## Overview of formation energy and density of states near the Fermi level for crystals of four elements

I've put the formation energy and density of states near the Fermi level of 8 crystals of four elements into the table below. The figures come from PBE calculations run in ABINIT 10.8.3. Unlike the other values, the mean atomic mass does not depend on the calculations, only on the formula.

```
crystal,structure,mean atomic mass (u),formation energy (eV/atom),DOS within 0.2 eV of the Fermi level (states/eV per atom)
AlGa3PN3,P3m1,38.6,-0.43,0.05
InAgB4C4,P2/m,31.4,0.27,0.13
Ga2B3Sb2N3,Cm,45.7,0.06,0.17
TlAgB4C4,P2/m,40.4,0.31,0.26
Al3CuAg3Pt,P4mm,82.9,-0.18,0.28
MgZn4GaOs2,R-3m,92.0,0.20,0.40
NbSnPb2O6,Fm-3m,72.2,-1.59,0.42
NbPtIrW,Pmm2,166.0,-0.41,0.70
```

Of all the crystals here, NbPtIrW has the highest density of states near the Fermi level (0.70 states/eV per atom) and AlGa3PN3 the lowest (0.05 states/eV per atom). The table suggests that the mean atomic mass tends to be higher in crystals whose density of states near the Fermi level is higher, at least as a rule. InAgB4C4 has a higher density of states near the Fermi level than AlGa3PN3 (0.13 states/eV per atom against 0.05 states/eV per atom), but its mean atomic mass, 31.4 u, is lower than that of AlGa3PN3, 38.6 u. Averaged over the 3 crystals that contain boron, the density of states near the Fermi level is 0.19 states/eV per atom. For the others it is 0.37 states/eV per atom. Bear in mind that these calculations say nothing about whether every one of these crystals can be made. Some are known only as predictions.